# Computed mean nearest-neighbour distance and band gap of films with (001) faces

I calculated the mean nearest-neighbour distance and band gap of 11 films with (001) faces with LDA in Quantum ESPRESSO, and the results are in the table below.

```
crystal          crystal structure                     film  mean nearest-neighbour distance (Å)  band gap (eV)
ZrS(001)                    P4/nmm                    5.4 Å                               2.5680          0.000
TaNO(001)                   P2_1/c                    5.1 Å                               1.9288          1.873
TiNi(001)                     Cmcm                   18.4 Å                               2.4741          0.000
ZrSO(001)                    P2_13                    5.6 Å                               2.1032          2.204
Ni2CuPt2Ir(001)                  –  12 Å, Ir at the surface                               2.5021          0.000
Co4Cu(001)                    Immm                   12.2 Å                               2.3665          0.000
Hf3Nb2C5(001)                    –  12 Å, Nb at the surface                               2.1621          0.000
TiO2(001)                 P4_2/mnm                    8.8 Å                               1.7916          2.500
AlGaInN3(001)                 P2_1                    9.8 Å                               1.8867          1.667
MgZnO2(001)                      –   8 Å, Zn at the surface                               2.0812          1.486
NaF(001)                 rock salt                    6.8 Å                               2.2446          5.923
```

There is a general tendency for the mean nearest-neighbour distance to fall as the band gap rises, though not in every case. NaF(001) and AlGaInN3(001) go against this. The band gap of NaF(001) is larger (5.923 eV against 1.667 eV), but its mean nearest-neighbour distance is larger than that of AlGaInN3(001) (2.2446 Å against 1.8867 Å).